Below are 17 crystals of space group I-42d with their band gap and mean nearest-neighbour distance, as calculated in SIESTA with WC.

```
crystal	band gap (eV)	mean nearest-neighbour distance (Å)
ZnSnSb2	0.000	2.703
InCuSe2	0.000	2.481
ZnSnAs2	0.000	2.503
GaCuSe2	0.152	2.421
CuInS2	0.156	2.348
GaCuTe2	0.305	2.594
InAgS2	0.340	2.501
MgSnAs2	0.413	2.632
CdSiAs2	0.549	2.450
InAlSb2	0.584	2.715
GaCuS2	0.986	2.284
GeSe2	1.257	2.415
B2CS	1.291	1.732
ZnGeN2	1.637	1.920
MgGeN2	2.460	1.943
CaGeN2	2.628	2.020
CdCN2	2.657	1.489
```

Here is a series where one element moves down its group: GaCuS2 0.986 eV, GaCuSe2 0.152 eV, GaCuTe2 0.305 eV. The band gap goes up at some steps and down at others. There is a rough trend that the band gap is smaller where the mean nearest-neighbour distance is larger. InAlSb2 and InCuSe2 go the other way. Although the mean nearest-neighbour distance of InAlSb2 (2.715 Å) is larger than that of InCuSe2 (2.481 Å), the band gap of InAlSb2 (0.584 eV) is larger than that of InCuSe2 (0.000 eV). MgSnAs2 and GaCuSe2 also go against the trend: the mean nearest-neighbour distance of MgSnAs2 is larger (2.632 Å against 2.421 Å), yet its band gap is larger (0.413 eV against 0.152 eV). Compare GaCuSe2 and GeSe2. Their mean nearest-neighbour distances are close, 2.421 Å and 2.415 Å, while their band gaps are clearly apart, 0.152 eV and 1.257 eV.